Minimum direct gaps of crystals of space group C2/m

We calculate the minimum direct gaps of 11 crystals of space group C2/m. We use PBE+D3 and run the calculations in CP2K 2026.2. The table below shows the results. The crystal structures come from an earlier relaxation with PBEsol. The mean atomic mass is not a calculated result. It follows from the formula alone.

\begin{tabular}{lrr}
\hline
crystal & minimum direct gap (eV) & mean atomic mass (u) \\
\hline
Bi4PIO4 & 0.2 & 105.8 \\
AlIn4N5 & 0.8 & 55.6 \\
KCu3S2 & 0.5 & 49.0 \\
Sr2ZnTeO6 & 1.5 & 46.4 \\
In2Ge2O7 & 2.0 & 44.3 \\
Ga2O3 & 2.3 & 37.5 \\
SrCa3O4 & 3.8 & 34.0 \\
SiGe3O8 & 2.1 & 31.2 \\
MgZnO2 & 2.4 & 30.4 \\
Mg2ZnO3 & 3.1 & 27.0 \\
Mg5Zn2O7 & 3.4 & 26.0 \\
\hline
\end{tabular}

- The minimum direct gap and the mean atomic mass tend to move in opposite directions. A larger minimum direct gap usually goes with a lower mean atomic mass.
- An exception is SrCa3O4 against MgZnO2: SrCa3O4 has the larger minimum direct gap of the two (3.8 eV against 2.4 eV), yet its mean atomic mass of 34.0 u is higher than that of MgZnO2 (30.4 u).
- The minimum direct gap of SrCa3O4 is 3.8 eV. This is the largest value here. The smallest value belongs to Bi4PIO4, at 0.2 eV.
- Group the crystals. Those that contain magnesium (3 of them) average 3.0 eV in minimum direct gap. The remaining ones average 1.6 eV.